### Calculated distance to the site's neighbours and substitution energy for silver-doped crystals

We calculated distance to the site's neighbours and substitution energy for 14 silver-doped crystals with SevenNet-l3i5 in SevenNet, and the results are collected in the table below.

| crystal | crystal structure | defect | mean distance to neighbours (Å) | substitution energy (eV) |
|---|---|---|---|---|
| Si3GeO8 | C2 | Ag-doped, cell of 24 atoms | 1.994 | 10.860 |
| GeO2 | P4_2/mnm | Ag-doped, −2% biaxial strain in the (001) plane, cell of 24 atoms | 2.035 | 7.071 |
| CoNi3Si8 | Cmmm | Ag-doped, cell of 24 atoms | 2.597 | 3.175 |
| MgIn2S4 | spinel | Ag-doped, cell of 28 atoms | 2.542 | 2.646 |
| ZnCd3SeS3 | Pm | Ag-doped, cell of 32 atoms | 2.605 | 1.695 |
| CdS | wurtzite | Ag-doped, cell of 36 atoms | 2.567 | 1.430 |
| MgCdS2 | P3m1 | Ag-doped, cell of 36 atoms | 2.551 | 1.403 |
| AlCuPt2 | P4/mmm | Ag-doped, cell of 32 atoms | 2.756 | 0.865 |
| MgVAs2 | P6_3/mmc | Ag-doped, cell of 32 atoms | 2.784 | 0.857 |
| Ca2Sn | Pnma | Ag-doped, cell of 24 atoms | 3.129 | 0.737 |
| ZnCdTe2 | R3m | Ag-doped, cell of 28 atoms | 2.836 | 0.724 |
| ZnCdSi2As4 | I-4 | Ag-doped, cell of 40 atoms | 2.595 | 0.705 |
| Bi | R-3m | Ag-doped, cell of 32 atoms | 3.159 | 0.551 |
| AuSb2 | Pa-3 | Ag-doped, cell of 24 atoms | 2.854 | 0.509 |

For substitution energy, the range runs from 0.509 eV for Ag-doped AuSb2 up to 10.860 eV for Ag-doped Si3GeO8. Sorting by distance to the site's neighbours mostly sorts by substitution energy in reverse: crystals with a larger distance to the site's neighbours generally show a lower substitution energy.

Ag-doped CoNi3Si8 and Ag-doped MgCdS2 are a case where it does not hold. Ag-doped CoNi3Si8 has 2.597 Å for distance to the site's neighbours and Ag-doped MgCdS2 has 2.551 Å, yet the substitution energy of Ag-doped CoNi3Si8 is higher, at 3.175 eV against 1.403 eV. For substitution energy, the mean is 4.913 eV across the 3 crystals that contain silicon and 1.681 eV across the others. The defects are neutral, and their energies are for atoms exchanged with the pure elements.